For 6 crystals of space group C2/m that contain oxygen, the band gap and net spin moment per atom were obtained from HSE03 calculations carried out with VASP, and the results are collected in the following table. The crystal structures used in these calculations had previously been relaxed with r2SCAN. The mean atomic mass is obtained from the formula, not from the computational results.

| crystal | mean atomic mass (u) | band gap (eV) | net moment per atom (μB) |
|---|---|---|---|
| FeRuBi2O6 | 67 | 0.0 | 0.60 |
| CoH4Cl2O2 | 18 | 4.1 | 0.33 |
| NaNiO2 | 28 | 1.6 | 0.25 |
| LiVPO5 | 21 | 2.6 | 0.12 |
| CuH4Cl2O2 | 19 | 2.7 | 0.11 |
| HfTi2TaO8 | 49 | 0.0 | 0.08 |

A higher mean atomic mass is usually accompanied by a smaller band gap in this table.